# Density of states near the Fermi level and lattice parameter c across crystals of space group I4/mmm that contain gold

The table below lists the density of states near the Fermi level and lattice parameter c of 9 crystals of space group I4/mmm that contain gold, all calculated with LDA in GPAW 26.7.0.

\begin{tabular}{lrr}
\hline
crystal & DOS within 0.2 eV of the Fermi level (states/eV per atom) & c (Å) \\
\hline
Zr2Au & 0.527 & 11.3834 \\
YAu2 & 0.352 & 8.8604 \\
ScAu2 & 0.345 & 8.6373 \\
AuSn2 & 0.337 & 12.7620 \\
LuAu2 & 0.308 & 8.7798 \\
CuAu2 & 0.300 & 10.9939 \\
CuAuSn & 0.285 & 12.6571 \\
BeAu2 & 0.249 & 9.9505 \\
AlAu2 & 0.234 & 8.7427 \\
\hline
\end{tabular}

In this set, AuSn2 has the largest lattice parameter c, 12.7620 Å, and ScAu2 the smallest, 8.6373 Å. For these crystals, knowing the density of states near the Fermi level doesn't tell you much about the lattice parameter c.